Each of the 11 crystals of space group P6_3/mmc below appears with its maximum zone-centre phonon frequency without LO shift, density, minimum optical phonon frequency and formation energy, computed with LDA in GPAW 26.7.0.

| crystal | max. phonon at Γ, no LO shift (cm⁻¹) | density (g/cm³) | min. optical phonon at Γ (cm⁻¹) | formation energy (eV/atom) |
|---|---|---|---|---|
| SiC | 1024.2 | 2.4 | 34 | 0.3363 |
| ScInS3 | 425.6 | 3.9 | 42 | -1.2370 |
| TiBeSi | 716.7 | 3.9 | 252 | -0.5946 |
| GeC | 892.3 | 4.5 | 27 | 0.9242 |
| BaLiAs | 351.2 | 4.7 | 64 | -1.0195 |
| ScInSe3 | 322.0 | 5.2 | 32 | -0.9562 |
| NaAuS | 180.1 | 7.1 | 36 | -0.5885 |
| MoSe2 | 357.0 | 7.3 | 29 | -0.7363 |
| NaAuSe | 163.5 | 7.7 | 18 | -0.5283 |
| WSe2 | 310.5 | 9.7 | 25 | -0.6129 |
| TaGe | 310.0 | 10.0 | 38 | 0.3762 |

Crystals with a higher maximum zone-centre phonon frequency without LO shift mostly have a lower density. One case against the tendency: MoSe2, with a higher maximum zone-centre phonon frequency without LO shift than ScInSe3 (357.0 cm⁻¹ against 322.0 cm⁻¹), has a density of 7.3 g/cm³, which is higher than the 5.2 g/cm³ of ScInSe3. For density, the extremes are TaGe with 10.0 g/cm³ and SiC with 2.4 g/cm³.

With LDA, volumes usually come out a little too small, and densities correspondingly a little too high.